**Calculated maximum atomic spin moment and density of states near the Fermi level of crystals that contain silver**

For 6 crystals that contain silver, we calculated the maximum atomic spin moment and density of states near the Fermi level with LDA, using CP2K, and the results are collected in the table below. The crystal structures used here had been relaxed beforehand with a different method, PBE. The mean atomic mass is included for reference and is obtained from the formula alone, not from the calculations.

| crystal | structure | mean atomic mass (u) | max. spin moment of an atom (μB) | DOS within 0.2 eV of the Fermi level (states/eV per atom) |
|---|---|---|---|---|
| Al2CoAg | P4/mmm | 55.2 | 0.517 | 0.361 |
| Mn2Al4NiAg | Pmmm | 48.0 | 2.540 | 0.482 |
| Ti2Al2Cu3Ag | Pm | 56.0 | 0.000 | 0.778 |
| CoCu3Ag | Imm2 | 71.5 | 1.692 | 0.938 |
| Co4Cu3Ag | I4/mmm | 66.8 | 1.748 | 1.061 |
| CoAg | WC type | 83.4 | 1.827 | 1.251 |

The highest density of states near the Fermi level in the table belongs to CoAg (1.251 states/eV per atom), and the lowest belongs to Al2CoAg (0.361 states/eV per atom). In general, the mean atomic mass is higher where the density of states near the Fermi level is higher, although the trend is not strict. An exception is Mn2Al4NiAg: its density of states near the Fermi level is higher than that of Al2CoAg (0.482 states/eV per atom against 0.361 states/eV per atom), yet its mean atomic mass is lower (48.0 u against 55.2 u). Of the entries, 3 crystals contain aluminium, and their mean density of states near the Fermi level is 0.540 states/eV per atom, whereas the remaining crystals average 1.083 states/eV per atom.